The values in this table are mean nearest-neighbour distance and minimum direct gap for 14 crystals of space group C2/m, calculated in CP2K 2026.2 at the PBE+D4 level. Unlike the other columns, the mean atomic mass does not depend on the calculations. It is given by the formula.

```
crystal   mean nearest-neighbour distance (Å)  minimum direct gap (eV)  mean atomic mass (u)
As2Te3                                   2.76                     0.48                106.53
AuBiCl4                                  2.70                     1.10                 91.29
Ba4P2ClF                                 3.17                     1.39                 83.21
AgBiCl4                                  2.73                     1.69                 76.44
Sb2S3                                    2.55                     0.53                 67.94
GaBiO3                                   2.05                     1.74                 65.34
LiBiCl4                                  2.64                     3.06                 59.62
As2S3                                    2.40                     0.92                 49.20
K4LiInF8                                 2.25                     3.91                 30.72
Mg3Zn2O5                                 2.13                     2.61                 28.37
K4LiGaF8                                 2.16                     4.67                 27.50
K4LiAlF8                                 2.11                     5.82                 24.45
CuPH2O2                                  1.57                     1.14                 21.42
LiPH2O2                                  1.54                     5.40                 11.99
```

- The mean atomic mass and the minimum direct gap broadly run in opposite directions here. A higher mean atomic mass usually means a smaller minimum direct gap, though not in every case.
- LiBiCl4 goes against this. Its mean atomic mass is higher than that of CuPH2O2 (59.62 u against 21.42 u), yet its minimum direct gap is larger (3.06 eV against 1.14 eV).
- The minimum direct gap decreases step by step along K4LiAlF8 5.82 eV, K4LiGaF8 4.67 eV, K4LiInF8 3.91 eV, where one element goes down the group.
- Looking at the minimum direct gap, the range runs from 0.48 eV for As2Te3 up to 5.82 eV for K4LiAlF8.
- Splitting the table helps here: the 5 crystals that contain lithium average 4.57 eV in minimum direct gap, the others 1.29 eV.